Computed elastic constant C13, mean nearest-neighbour distance and Young's modulus for crystals of space group P4/mmm

Below are 9 crystals of space group P4/mmm with their elastic constant C13, mean nearest-neighbour distance and Young's modulus. All values were calculated with SevenNet-0 using SevenNet. Whether every one of these crystals can be made is not something these calculations show. A few exist only on paper.

```
crystal,C13 (GPa),mean nearest-neighbour distance (Å),Young's modulus (GPa)
InAg2Ge,66.71,3.04,7.2
NaInS,-2.77,2.71,23.1
ScAl2GaSb4,21.78,2.87,47.1
Zr3AlIn2,95.11,3.03,55.6
CaOsSeO2,66.03,2.26,60.2
Fe5CoCuPt,157.43,2.55,75.4
Zr2SN,116.62,2.45,141.5
Sr2ZrIrO6,90.42,2.19,163.7
LaYGa2O6,122.59,2.09,205.1
```

Crystals with a higher elastic constant C13 tend to have a higher Young's modulus as well. Not every pair fits. The elastic constant C13 of InAg2Ge is higher than that of ScAl2GaSb4 (66.71 GPa against 21.78 GPa), and still the Young's modulus of InAg2Ge is lower (7.2 GPa against 47.1 GPa). Fe5CoCuPt and Sr2ZrIrO6 also go against the trend. Fe5CoCuPt has the higher elastic constant C13 (157.43 GPa against 90.42 GPa), yet its Young's modulus is lower (75.4 GPa against 163.7 GPa). Fe5CoCuPt comes out on top for elastic constant C13 with 157.43 GPa, while NaInS sits at the bottom with -2.77 GPa. For the 3 crystals that contain indium, the mean elastic constant C13 comes to 53.02 GPa. The remaining crystals average 95.81 GPa.